## Crystals with the rock-salt structure: calculated shear modulus and mean nearest-neighbour distance

The following table gives calculated shear modulus and mean nearest-neighbour distance for 9 crystals with the rock-salt structure. The calculations used PW91 and were carried out in SIESTA.

\begin{tabular}{lrr}
\hline
crystal & shear modulus (GPa) & mean nearest-neighbour distance (Å) \\
\hline
SnSe & 29.0 & 3.053 \\
LaP & 45.1 & 3.033 \\
CsF & 11.4 & 3.028 \\
RbF & 17.4 & 2.857 \\
ZrSi & 47.4 & 2.703 \\
KF & 17.9 & 2.702 \\
CdO & 52.9 & 2.386 \\
ZrN & 149.9 & 2.303 \\
NbC & 209.1 & 2.246 \\
\hline
\end{tabular}

In most rows, a larger mean nearest-neighbour distance is paired with a lower shear modulus. Treat this as a tendency, not a rule. When SnSe and CsF are compared, the tendency is reversed: SnSe has the larger mean nearest-neighbour distance, 3.053 Å against 3.028 Å, yet its shear modulus is higher, 29.0 GPa against 11.4 GPa. Averaged over the 3 crystals that contain fluorine, the shear modulus is 15.6 GPa, compared with 88.9 GPa for the remaining crystals.